**Crystals of space group P2/m that contain gold: lattice parameter a, density of states near the Fermi level and formation energy**

Here are 6 crystals of space group P2/m that contain gold. We calculated their lattice parameter a, density of states near the Fermi level and formation energy with LDA, using SIESTA 5.4.2. Everything is calculated except the mean atomic mass. That one you read off the formula.

| crystal | a (Å) | DOS within 0.2 eV of the Fermi level (states/eV per atom) | formation energy (eV/atom) | mean atomic mass (u) |
|---|---|---|---|---|
| AgAu3Sb | 5.7064 | 0.34 | 0.1199 | 164.1 |
| Au3SnSb | 5.6717 | 0.32 | 0.0576 | 166.3 |
| Au3PdSb | 5.6761 | 0.41 | 0.0412 | 163.8 |
| InAu3Sb | 5.7995 | 0.36 | −0.0022 | 165.5 |
| Al2CuAu | 4.4315 | 0.30 | −0.2113 | 78.6 |
| Au3PtSn4 | 5.5449 | 0.34 | −0.2140 | 157.6 |

- For the lattice parameter a, the two ends are InAu3Sb at 5.7995 Å and Al2CuAu at 4.4315 Å.
- Now compare the density of states near the Fermi level with the lattice parameter a. A higher density of states near the Fermi level mostly comes with a larger lattice parameter a.
- Here's an exception. The density of states near the Fermi level of Au3PdSb, 0.41 states/eV per atom, is higher than the 0.34 states/eV per atom of AgAu3Sb. Even so, the lattice parameter a of Au3PdSb is smaller: 5.6761 Å, where AgAu3Sb has 5.7064 Å.